Formation energy, shear modulus and Poisson's ratio of crystals of space group I-42m

The table lists formation energy, shear modulus and Poisson's ratio for 7 crystals of space group I-42m. All values were calculated with PBEsol in VASP 6.6.1.

| crystal | formation energy (eV/atom) | shear modulus (GPa) | Poisson's ratio |
|---|---|---|---|
| InCd2CuSe4 | -0.478 | 18.39 | 0.3542 |
| CsKY2Cd2N4 | -0.418 | 16.78 | 0.3289 |
| K2HgSnTe4 | -0.548 | 9.60 | 0.2827 |
| GaAgHg2Se4 | -0.303 | 16.29 | 0.3666 |
| GaCu2BS4 | -0.483 | 46.61 | 0.3073 |
| NbCu3Se4 | -0.311 | 11.64 | 0.4273 |
| GaTlCu2S4 | -0.427 | 28.24 | 0.3345 |

Mostly, the Poisson's ratio is higher in crystals whose formation energy is higher. Against the trend, CsKY2Cd2N4 has a higher formation energy than InCd2CuSe4, -0.418 eV/atom against -0.478 eV/atom, and a Poisson's ratio that is lower, 0.3289 against 0.3542. Of the crystals listed, 3 contain selenium. For them the formation energy averages -0.364 eV/atom. The remaining crystals average -0.469 eV/atom. -0.303 eV/atom for GaAgHg2Se4 is the highest formation energy listed. The lowest is -0.548 eV/atom, for K2HgSnTe4.